Calculated layer spacing, mean nearest-neighbour distance and energy above the bulk for sheets that contain aluminium

Listed here are the layer spacing, mean nearest-neighbour distance and energy above the bulk of 12 sheets that contain aluminium. All values were obtained from rev-vdW-DF2 calculations run in VASP.

| crystal | form | layer spacing (Å) | mean nearest-neighbour distance (Å) | energy above the bulk (J/m²) |
|---|---|---|---|---|
| Mg2Al2Se5 | 2 layers | 16.038 | 2.4748 | 0.251 |
| AlGe2SbSe5 | 2 layers | 15.947 | 2.7291 | 0.409 |
| AlAgSb2Se5 | 2 layers | 15.840 | 2.7287 | 0.469 |
| Al2Ge2S5 | 2 layers | 15.137 | 2.5160 | 0.292 |
| Al8Te2Se3S3 | 2 layers | 8.260 | 2.4428 | 0.259 |
| AlClO | 2 layers | 7.815 | 2.0159 | 0.226 |
| CrAlCl2O2 | 2 layers | 7.798 | 2.0626 | 0.227 |
| AlCuPBr | 2 layers | 6.780 | 2.3678 | 0.404 |
| AlCuSe2 | 3 layers | 6.507 | 2.5020 | 0.352 |
| AlB5N6 | 2 layers | 6.438 | 1.4886 | 0.595 |
| AlCl3 | 2 layers | 5.833 | 2.3327 | 0.213 |
| AlBCO | 3 layers | 5.626 | 1.7123 | 0.449 |

Within this table, energy above the bulk cannot be predicted from mean nearest-neighbour distance in any evident way. Averaged over the 3 crystals that contain chlorine, the energy above the bulk comes to 0.222 J/m², while the other crystals give a mean of 0.387 J/m². Of all entries, AlB5N6 has the highest energy above the bulk, at 0.595 J/m², while AlCl3 has the lowest energy above the bulk, at 0.213 J/m².